**Films with (11-20) faces: electron affinity and band gap**

Listed here are 20 films with (11-20) faces together with their electron affinity and band gap, each value having been calculated at the PBE level in Quantum ESPRESSO 7.5.

```
crystal           crystal structure             film  electron affinity (eV)  band gap (eV)
GaInSbP(11-20)                  R3m            8.6 Å                     3.9          0.853
Na3BrCl2(11-20)               P-6m2            4.0 Å                     2.2          4.788
RbClO3(11-20)                   R3m           12.1 Å                     1.1          5.210
RbKGeF6(11-20)                 P3m1           11.7 Å                     2.5          5.311
La2LuYO6(11-20)                P3m1            5.7 Å                     1.4          2.505
AlInCu2O4(11-20)              P-3m1            6.2 Å                     4.2          0.472
GeTe(11-20)                     R3m           12.7 Å                     4.1          0.656
NaBiTe2(11-20)                 R-3m            4.5 Å                     3.3          1.540
Sc2SeC(11-20)                   R3m            9.5 Å                     3.0          0.783
Ca2ClF3(11-20)                  R3m            7.8 Å                     1.5          5.131
Ge3Sn(11-20)                    R3m  6.4 Å, H-capped                     3.8          0.902
Zn5SeS4(11-20)                  R3m            3.9 Å                     3.3          2.728
Zn5Te3Se2(11-20)                R3m            4.3 Å                     3.2          2.334
GaInAs2(11-20)                  R3m            6.3 Å                     4.5          0.449
BaCaF4(11-20)                  R-3m            4.2 Å                     1.2          5.710
Al2InP3(11-20)                 P3m1            6.0 Å                     4.9          0.629
Al2InN3(11-20)                 P3m1            6.5 Å                     4.1          1.223
ZnAlInS4(11-20)                 R3m            9.9 Å                     4.5          1.304
ZnS(11-20)                   P6_3mc            9.6 Å                     3.7          2.470
SrMgTeSe(11-20)                 R3m            4.3 Å                     2.6          2.102
```

At the upper end of the range of electron affinities stands Al2InP3(11-20) with 4.9 eV, and at the lower end RbClO3(11-20) with 1.1 eV. As a rule, those crystals whose electron affinity is larger have a band gap that is smaller. An exception is ZnAlInS4(11-20) compared with Sc2SeC(11-20). Its electron affinity is larger: 4.5 eV versus 3.0 eV. Its band gap is larger: 1.304 eV versus 0.783 eV. Those 3 crystals in the table that contain chlorine average 1.6 eV in electron affinity, while the others average 3.4 eV.